Calculated values of the density and mean nearest-neighbour distance follow for 6 crystals that contain antimony. The method is r2SCAN0, and the program is VASP. The column of mean atomic mass is derived from the formula and is not a result of the calculations.

| crystal | structure | density (g/cm³) | mean nearest-neighbour distance (Å) | mean atomic mass (u) |
|---|---|---|---|---|
| ZnSiSbP | I2_12_12_1 | 4.5 | 2.385 | 62 |
| ZnSiSbAs | I2_12_12_1 | 5.0 | 2.452 | 73 |
| AlInSbAs | P3m1 | 5.0 | 2.547 | 85 |
| InCdSbS | R3m | 5.3 | 2.611 | 95 |
| GaSb | zinc blende | 5.6 | 2.637 | 96 |
| ZnSiBiSb | I2_12_12_1 | 6.2 | 2.614 | 106 |

In the table, GaSb has the largest mean nearest-neighbour distance, at 2.637 Å, and ZnSiSbP has the smallest mean nearest-neighbour distance, at 2.385 Å. Crystals with a higher mean atomic mass mostly have a larger mean nearest-neighbour distance as well. Compare ZnSiBiSb with GaSb: the mean atomic mass is 106 u and 96 u, so ZnSiBiSb has the higher mean atomic mass. The mean nearest-neighbour distance of ZnSiBiSb (2.614 Å) is nevertheless smaller than that of GaSb (2.637 Å).